# Lattice parameter c and lattice parameter b computed for crystals of space group Pm that contain arsenic

Calculations with SCAN in VASP yielded the lattice parameter c and lattice parameter b of 6 crystals of space group Pm that contain arsenic, which are listed below.

```
crystal	c (Å)	b (Å)
Ga2In2AsN3	6.1962	3.5517
GaIn3As3N	6.9795	3.9983
AlGaIn2As2P2	7.0982	4.0498
Al4SbAs2P	7.0431	4.0602
GaIn3As3P	7.2405	4.1923
GaIn3SbAs3	7.4731	4.2867
```

The largest lattice parameter b in the table is that of GaIn3SbAs3, at 4.2867 Å, whereas Ga2In2AsN3, at 3.5517 Å, has the smallest. The lattice parameter c tends to be larger where the lattice parameter b is larger, although the trend is not strict. An exception is Al4SbAs2P: its lattice parameter b (4.0602 Å) is larger than that of AlGaIn2As2P2 (4.0498 Å), yet its lattice parameter c (7.0431 Å) is smaller than that of AlGaIn2As2P2 (7.0982 Å).